# Calculated Young's modulus, effective hole mass and bulk modulus of crystals that contain phosphorus

For 14 crystals that contain phosphorus, we calculated the Young's modulus, effective hole mass and bulk modulus with PBE+D3(BJ) in GPAW, and the results are collected in the table below. Calculations of this kind do not show whether all of these crystals can be made, and some of them exist only on paper.

\begin{tabular}{lrrr}
\hline
crystal & Young's modulus (GPa) & hole mass (mₑ) & bulk modulus (GPa) \\
\hline
AlPTe2S2 (C2) & 19 & 0.828 & 14.79 \\
PI3 (R-3) & 19 & 1.407 & 7.94 \\
AsPI6 (R3) & 25 & 0.980 & 14.70 \\
ScNbP2I2 (Pm) & 35 & 0.555 & 22.68 \\
ZrPCl (P3m1) & 54 & 1.220 & 33.49 \\
ZrPI (P3m1) & 59 & 1.056 & 33.20 \\
Be2PI (P3m1) & 64 & 0.506 & 42.16 \\
TiPBr (P3m1) & 64 & 1.201 & 37.25 \\
Al3As2P (P3m1) & 108 & 0.278 & 78.05 \\
Al2GaAs2P (I-4m2) & 108 & 0.226 & 77.16 \\
Al2AsP (R3m) & 111 & 0.290 & 80.50 \\
Al3AsP2 (P3m1) & 114 & 0.316 & 83.16 \\
GaP (zinc blende) & 126 & 0.206 & 86.08 \\
B4PN3 (P-6m2) & 153 & 0.068 & 107.23 \\
\hline
\end{tabular}

Among the crystals listed, the largest effective hole mass is found for PI3, at 1.407 mₑ, while B4PN3 has the smallest, at 0.068 mₑ. There is a clear tendency for the bulk modulus to be lower in crystals whose effective hole mass is larger. Exceptions do occur. ZrPCl has a larger effective hole mass than AlPTe2S2 (1.220 mₑ against 0.828 mₑ), yet its bulk modulus is higher (33.49 GPa against 14.79 GPa). Of the crystals in the table, 5 contain aluminium. Their mean effective hole mass is 0.388 mₑ, whereas that of the others is 0.800 mₑ.